## Calculated defect formation energy and gap between filled and empty levels for point defects in crystals that contain oxygen

Here are 7 point defects in crystals that contain oxygen. The defect formation energy and gap between filled and empty levels in each row come from PBEsol calculations run in VASP 6.6.1.

| crystal | crystal structure | defect | defect formation energy (eV) | gap between filled and empty levels (eV) |
|---|---|---|---|---|
| CaWO4 | I4_1/a | W interstitial, cell of 25 atoms | 3.62 | 1.09 |
| SiO2 | P4_32_12 | H interstitial, cell of 25 atoms | 2.40 | 3.37 |
| PbTiO3 | P4mm | H interstitial, cell of 31 atoms | 1.20 | 0.00 |
| Lu2TaNbO8 | P2 | Nb-on-Lu antisite (site 2 of 2), cell of 24 atoms | 4.90 | 0.00 |
| AlGaIn2O4 | P-3m1 | In-on-Ga antisite, cell of 32 atoms | 1.70 | 0.00 |
| ScGa2InO6 | R3 | In-on-Sc antisite, cell of 40 atoms | 4.87 | 2.59 |
| AlIn3O6 | R3 | Al-on-In antisite (site 1 of 3), cell of 40 atoms | −2.84 | 1.73 |

Knowing the gap between filled and empty levels of a crystal in this table tells us little about its defect formation energy. The defects are neutral, and their energies are for atoms exchanged with the pure elements.